Computed surface energy, density of states near the Fermi level and work function for a set of films with (100) faces that contain carbon

Using r2SCAN calculations run in GPAW, the surface energy, density of states near the Fermi level and work function were determined for 13 films with (100) faces that contain carbon. The results are shown below.

```
crystal	crystal structure	film	surface energy (J/m²)	DOS within 0.2 eV of the Fermi level (states/eV per atom)	work function (eV)
Si7C(100)	C2/m	11.2 Å	-0.31	0.33	4.48
Si4SnC(100)	Imm2	7.1 Å	1.09	0.27	5.05
YC2(100)	I4/mmm	5.4 Å	1.38	0.36	3.05
Si2GeSnC2(100)	I-4m2	6.9 Å	1.41	0.22	4.57
Nb3MoCN2(100)	I4mm	10.9 Å	1.52	0.48	3.45
Si3GeC2(100)	I-4m2	4.9 Å	1.56	0.27	5.07
Hf2SiC(100)	Imm2	9.3 Å	1.78	0.68	3.79
TiMoC(100)	I-4m2	8.5 Å	2.24	0.72	4.00
YNi2B2C(100)	I4/mmm	3.5 Å	2.30	0.52	4.30
LuNi2B2C(100)	I4/mmm	6.9 Å	2.51	0.49	4.31
Ta2W2CN3(100)	Imm2	7.3 Å	3.11	0.44	4.69
WMoC(100)	Pca2_1	12.1 Å	3.13	0.55	4.22
RuC2(100)	Pmmn	6.4 Å	3.14	0.59	4.74
```

The surface energy and the density of states near the Fermi level broadly rise together. Where the surface energy is higher, the density of states near the Fermi level is usually higher too. The trend does not hold for every pair. For Ta2W2CN3(100) the surface energy is 3.11 J/m², higher than the 1.78 J/m² of Hf2SiC(100), but the density of states near the Fermi level of Ta2W2CN3(100) is 0.44 states/eV per atom, which is lower than the 0.68 states/eV per atom found for Hf2SiC(100). Averaged over the 5 crystals that contain silicon, the surface energy is 1.11 J/m², compared with 2.42 J/m² for the others. Among all entries, the highest surface energy is found for RuC2(100) and the lowest surface energy for Si7C(100), with values of 3.14 J/m² and -0.31 J/m² respectively.